**Table of electronic permittivity, lattice parameter a and band gap for crystals of space group Pnnm**

Listed here are 6 crystals of space group Pnnm with their electronic permittivity, lattice parameter a and band gap, as calculated with r2SCAN+D4 in the unnamed code.

\begin{tabular}{lrrr}
\hline
crystal & electronic relative permittivity & a (Å) & band gap (eV) \\
\hline
InSe & 10.3 & 4.689 & 1.1 \\
CaF2 & 2.0 & 5.164 & 7.6 \\
GaS & 6.5 & 5.268 & 2.3 \\
GaSe & 7.6 & 5.782 & 1.6 \\
AlSe & 6.1 & 5.836 & 1.9 \\
CaI2 & 3.6 & 7.078 & 3.9 \\
\hline
\end{tabular}

Where one crystal has a higher electronic permittivity than another, its band gap is usually smaller. The tendency does not hold for GaS and AlSe: with 6.5 the electronic permittivity of GaS is higher than the 6.1 of AlSe, while the band gap of GaS, 2.3 eV, is larger than that of AlSe, 1.9 eV. The largest band gap in the table belongs to CaF2 (7.6 eV), the smallest to InSe (1.1 eV). Taking only the 3 crystals that contain selenium, I get a mean band gap of 1.5 eV. For the rest the mean is 4.6 eV.